This table brings together 6 crystals of space group P4_2/mnm and their band gaps. The numbers come from r2SCAN calculations run in Quantum ESPRESSO. Keep in mind that the mean atomic mass column is taken from the formula, not from the calculations.

```
crystal	mean atomic mass (u)	band gap (eV)
BeO	12.5	8.0
SiO2	20.0	6.2
MgO	20.2	4.1
BeS	20.5	3.8
TiO2	26.6	2.3
ZnO	40.7	1.3
```

The band gap ranges from 1.3 eV for ZnO up to 8.0 eV for BeO. Sorted by band gap, the crystals fall in exactly the reverse order of a sort by mean atomic mass, without a single exception.